Calculated volume per atom and density of states near the Fermi level of crystals of space group P4/mmm

For 10 crystals of space group P4/mmm we ran PBEsol calculations in VASP. The table shows the resulting volume per atom and density of states near the Fermi level.

| crystal | volume per atom (Å³) | DOS within 0.2 eV of the Fermi level (states/eV per atom) |
|---|---|---|
| CsZn4Bi2As | 26.5 | 0.3 |
| PbP | 24.3 | 0.5 |
| TaTeF2 | 21.9 | 0.5 |
| CaTi2PbS6 | 20.6 | 0.3 |
| LuIn2Pt | 20.3 | 0.5 |
| Ta3Si5 | 14.9 | 0.8 |
| Ti6AlInC2 | 14.5 | 0.6 |
| Al5CoW2 | 14.3 | 0.4 |
| Ca2TaSnO6 | 13.2 | 0.4 |
| ReTcO6 | 13.1 | 0.2 |

Ta3Si5 comes out on top in density of states near the Fermi level, at 0.8 states/eV per atom, while ReTcO6 sits at the bottom with 0.2 states/eV per atom. Knowing the density of states near the Fermi level of one of these crystals tells you little about its volume per atom. Averaged over the 3 crystals that contain tantalum, the density of states near the Fermi level is 0.6 states/eV per atom, compared with 0.4 states/eV per atom for the rest.